### Maximum zone-centre phonon frequencies without LO shift, calculated for crystals that contain niobium

We calculated maximum zone-centre phonon frequencies without LO shift for 15 crystals that contain niobium with SevenNet-l3i5, running SevenNet. The values follow. Unlike the other columns, mean atomic mass is taken from the formula, not calculated.

```
crystal,"max. phonon at Γ, no LO shift (cm⁻¹)",mean atomic mass (u)
NbAlRu2 (P4/mmm),343.5,80.5
NbCu (R-3m),174.9,78.2
Nb2AsP (Imm2),331.5,72.9
ZrNbPb2O6 (I4mm),709.2,69.5
Nb5P6 (P6_3/mcm),397.7,59.1
ZrHf2NbO8 (C2/m),731.1,55.8
Sr2HfNbO6 (I4/m),772.2,54.3
NbMoN2 (P-6m2),681.9,54.2
HfNb2V2N5 (I4mm),650.7,53.6
Ba2TiNbO6 (Fm-3m),620.1,51.1
ZrHfNb2O8 (C222),731.5,48.6
ZrNbO4 (Pmn2_1),666.6,41.4
RbKNb2O6 (P4/mmm),773.9,40.6
KLiNb2O6 (R32),852.4,32.8
Ca4Nb2O9 (P-3m1),859.5,32.7
```

The maximum zone-centre phonon frequency without LO shift is highest for Ca4Nb2O9 and lowest for NbCu. Maximum zone-centre phonon frequency without LO shift and mean atomic mass tend to move in opposite directions in this table. Sr2HfNbO6 and ZrNbO4 go against this tendency. The maximum zone-centre phonon frequency without LO shift of Sr2HfNbO6 is 772.2 cm⁻¹ and that of ZrNbO4 is 666.6 cm⁻¹, but the mean atomic mass of Sr2HfNbO6, 54.3 u, is higher than that of ZrNbO4, 41.4 u.